# Computed volume per atom and density for a set of crystals that contain sulfur

The entries of the following table give the volume per atom and density of 10 crystals that contain sulfur, as computed with PBEsol in GPAW. The mean atomic mass listed in the table is obtained from the formula, not from the calculations.

```
crystal            volume per atom (Å³)  mean atomic mass (u)  density (g/cm³)
In2Cu2TeS3 (C2)                   22.73                 72.56              5.3
TiSn3Se4S4 (C2/m)                 23.79                 70.68              4.9
Sn2SeS3 (Imm2)                    23.87                 68.76              4.8
GeSnS2 (Cm)                       21.31                 63.86              5.0
MgCdSeS (P3m1)                    25.32                 61.94              4.1
ZrS (WC type)                     17.22                 61.64              5.9
YGeSbS4 (I-4m2)                   22.46                 58.79              4.3
NiS (P4_2/mmc)                    15.29                 45.38              4.9
Co5CuS8 (F-43m)                   14.14                 43.91              5.2
Ti7NbS8 (P-6m2)                   14.43                 42.78              4.9
```

The two ends of the range in volume per atom are marked by MgCdSeS, with 25.32 Å³, and by Co5CuS8, with 14.14 Å³. On the whole, the volume per atom follows the mean atomic mass, with crystals of higher mean atomic mass mostly showing a larger volume per atom.

The trend does not hold for every pair. For In2Cu2TeS3 the mean atomic mass is 72.56 u, higher than the 61.94 u of MgCdSeS, but the volume per atom of In2Cu2TeS3 is 22.73 Å³, which is smaller than the 25.32 Å³ found for MgCdSeS. The mean atomic mass is nearly identical for MgCdSeS and ZrS, at 61.94 u and 61.64 u, but their volume per atom differs markedly, being 25.32 Å³ and 17.22 Å³ respectively. Separating the table into the 3 crystals that contain selenium and the rest gives mean values of the volume per atom of 24.33 Å³ and 18.23 Å³ respectively.